## Computed values of band gap and ionisation energy for films that contain oxygen

VASP calculations at the SCAN level were carried out for 15 films that contain oxygen, and the resulting band gap and ionisation energy are tabulated below. Prior to these calculations, all structures were relaxed using PBE.

| crystal | crystal structure | film | band gap (eV) | ionisation energy (eV) |
|---|---|---|---|---|
| HfO2(100) | P4_2/mnm | 12.1 Å | 4.32 | 8.1 |
| SnO2(0001) | P3_221 | 8.5 Å | 2.09 | 7.9 |
| TiSiO4(010) | Cmmm | 15.9 Å | 1.25 | 7.9 |
| Ga2Ge2O7(001) | C2/c | 13.9 Å | 3.13 | 7.8 |
| SiGeO4(001) | P2_1/c | 4.7 Å | 1.94 | 7.7 |
| Ga2O3(100) | – | 12 Å, Ga at the surface | 2.51 | 7.4 |
| NbVO5(010) | Cm | 7.5 Å | 2.28 | 7.4 |
| TiO2(001) | Pbcn | 9.9 Å | 2.90 | 7.4 |
| Al2O3(0001) | R-3c | 6.6 Å | 5.63 | 7.3 |
| PbCO3(010) | Pnma | 5.2 Å | 4.11 | 7.0 |
| YAlO3(11-20) | R-3c | 10.6 Å | 4.55 | 6.8 |
| Si5Se2O8(001) | – | 9 Å, Se at the surface | 2.79 | 6.8 |
| RhAgO2(11-20) | R-3m | 6.2 Å | 0.42 | 4.7 |
| LaLuO3(11-20) | P3m1 | 7.5 Å | 3.32 | 4.4 |
| LuGa3O6(0001) | – | 9 Å, Lu at the surface | 2.09 | 3.2 |

Of all entries, the band gap is largest for Al2O3(0001) (5.63 eV) and smallest for RhAgO2(11-20) (0.42 eV). For these crystals, the ionisation energy cannot be judged from the band gap, as no clear trend is seen.